The outward shift of the neighbours and defect formation energy shown here for 16 point defects in crystals that contain germanium are calculated values. MACE was used, with MACE-MPA-0 as the method.

| crystal | crystal structure | defect | mean outward shift of neighbours (Å) | defect formation energy (eV) |
|---|---|---|---|---|
| Si3Ge3N8 | P-6 | Ge vacancy, cell of 41 atoms | −0.003 | 8.9 |
| Si3GeO8 | Immm | O vacancy (site 2 of 3), cell of 35 atoms | 0.157 | 6.8 |
| SiGe5N8 | R-3m | Ge vacancy (6-fold site), cell of 27 atoms | 0.112 | 6.7 |
| Hf4Ti2SiGeO16 | P-4m2 | O vacancy (site 2 of 4), cell of 23 atoms | −0.201 | 6.2 |
| Sr2Al2GaGe | Pmm2 | Ge vacancy, cell of 23 atoms | −0.136 | 2.2 |
| Si4GeC | P3m1 | Si vacancy (site 2 of 4), cell of 23 atoms | 0.138 | 2.1 |
| SiGe | Cm | Ge vacancy (site 1 of 5), cell of 29 atoms | −0.326 | 2.1 |
| ZnIn2GeO6 | R-3 | In-on-Ge antisite, cell of 40 atoms | 0.191 | 1.8 |
| Si2Ge3Sn | P3m1 | Si vacancy (site 2 of 2), cell of 23 atoms | −0.238 | 1.7 |
| SiGe2Sn | Pm | Sn vacancy (site 1 of 3), cell of 23 atoms | −0.427 | 1.4 |
| TaGe2 | P6_222 | Ta vacancy, cell of 26 atoms | −0.030 | 1.3 |
| CdCu2GeSe4 | I-42m | Ge-on-Cd antisite, cell of 32 atoms | 0.047 | 1.3 |
| W2SiGe | Pmm2 | W vacancy (next to 4 Ge and 2 Si), cell of 31 atoms | −0.112 | 0.8 |
| ZrGeTe4 | Cmc2_1 | Te vacancy (site 1 of 4), cell of 35 atoms | −0.170 | 0.7 |
| Si2GeC | P1 | C vacancy (site 2 of 3), cell of 35 atoms | 0.046 | 0.5 |
| Ge7Sn | Pmn2_1 | Ge-on-Sn antisite, cell of 32 atoms | −0.118 | 0.0 |

- The outward shift of the neighbours cannot be told from the defect formation energy here, since no clear relation between the two is found.
- The mean defect formation energy is 4.9 eV for the 3 crystals that contain oxygen and 2.3 eV for all others.
- Of all crystals in the table, the Ge-on-Sn antisite in Ge7Sn has the lowest defect formation energy (0.0 eV) and the Ge vacancy in Si3Ge3N8 the highest (8.9 eV).

Only neutral defects are considered, and atoms are taken to be exchanged with the pure elements in the energies given.